### Table of change in volume per atom, maximum gap near the Fermi level and distance to the site's neighbours for point defects in crystals that contain silicon

Each row gives one of 8 point defects in crystals that contain silicon, with the change in volume per atom, maximum gap near the Fermi level and distance to the site's neighbours calculated with PBE in VASP.

\begin{tabular}{lrrrrr}
\hline
crystal & crystal structure & defect & change in volume (\%) & max. gap near the Fermi level (eV) & mean distance to neighbours (Å) \\
\hline
Si3SnO8 & C2/m & 6.25\% N & 0.79 & 1.74 & 1.9101 \\
Si3N4 & I-43d & 6.25\% O & 0.96 & 3.62 & 1.8360 \\
SiO2 & rutile & 12.5\% N & 1.67 & 3.37 & 1.8237 \\
TiSiO4 & C2 & 25\% N, +0.5\% biaxial strain in the (110) plane & 3.26 & 2.68 & 1.7830 \\
Si4GeSnN8 & Pm & S-doped, cell of 28 atoms & 1.83 & 1.78 & 2.2082 \\
Si7Ge & C2/m & 3.57\% In & 1.81 & 0.50 & 2.5637 \\
SiGe5N8 & I-4 & 6.25\% S & 5.76 & 1.15 & 2.2444 \\
SiC & R-3m & Ga-doped, cell of 28 atoms & 0.97 & 0.23 & 2.0394 \\
\hline
\end{tabular}

The distance to the site's neighbours and the change in volume per atom vary here without a clear connection.